Calculated maximum shift of a host atom and outward shift of the neighbours of point defects in crystals that contain nitrogen

The table lists the maximum shift of a host atom and outward shift of the neighbours of 10 point defects in crystals that contain nitrogen, calculated with MACE-MPA-0 in MACE.

```json
[
  {"crystal": "Ti6CN5", "crystal structure": "P2/m", "defect": "C-on-N antisite (site 3 of 3), cell of 24 atoms", "max. shift of a host atom (Å)": 0.02, "mean outward shift of neighbours (Å)": 0.0},
  {"crystal": "Zr3CN2", "crystal structure": "I4/mmm", "defect": "N vacancy, cell of 29 atoms", "max. shift of a host atom (Å)": 0.08, "mean outward shift of neighbours (Å)": 0.1},
  {"crystal": "TaNbN2", "crystal structure": "Imm2", "defect": "Ta vacancy, cell of 31 atoms", "max. shift of a host atom (Å)": 0.09, "mean outward shift of neighbours (Å)": 0.1},
  {"crystal": "Sc3InN4", "crystal structure": "Cmmm", "defect": "In vacancy, cell of 31 atoms", "max. shift of a host atom (Å)": 0.10, "mean outward shift of neighbours (Å)": 0.1},
  {"crystal": "YSc2N3", "crystal structure": "P2/m", "defect": "N vacancy (site 3 of 4), cell of 23 atoms", "max. shift of a host atom (Å)": 0.14, "mean outward shift of neighbours (Å)": 0.1},
  {"crystal": "YScAlGaN4", "crystal structure": "Pm", "defect": "Y-on-Sc antisite, cell of 32 atoms", "max. shift of a host atom (Å)": 0.14, "mean outward shift of neighbours (Å)": 0.1},
  {"crystal": "YSc2GaN4", "crystal structure": "Pmmm", "defect": "Sc vacancy, cell of 31 atoms", "max. shift of a host atom (Å)": 0.17, "mean outward shift of neighbours (Å)": 0.1},
  {"crystal": "GaAlN2", "crystal structure": "P-4m2", "defect": "Ga vacancy, cell of 31 atoms", "max. shift of a host atom (Å)": 0.22, "mean outward shift of neighbours (Å)": 0.2},
  {"crystal": "MgHg2N2", "crystal structure": "P-3m1", "defect": "N vacancy, cell of 34 atoms", "max. shift of a host atom (Å)": 0.26, "mean outward shift of neighbours (Å)": 0.0},
  {"crystal": "Zn3BN3", "crystal structure": "P4/mmm", "defect": "N vacancy (6-fold site), cell of 27 atoms", "max. shift of a host atom (Å)": 0.40, "mean outward shift of neighbours (Å)": -0.1}
]
```

The maximum shift of a host atom ranges from 0.02 Å for the C-on-N antisite in Ti6CN5 to 0.40 Å for the N vacancy in Zn3BN3. Among the crystals listed, the maximum shift of a host atom gives no clear indication of the outward shift of the neighbours.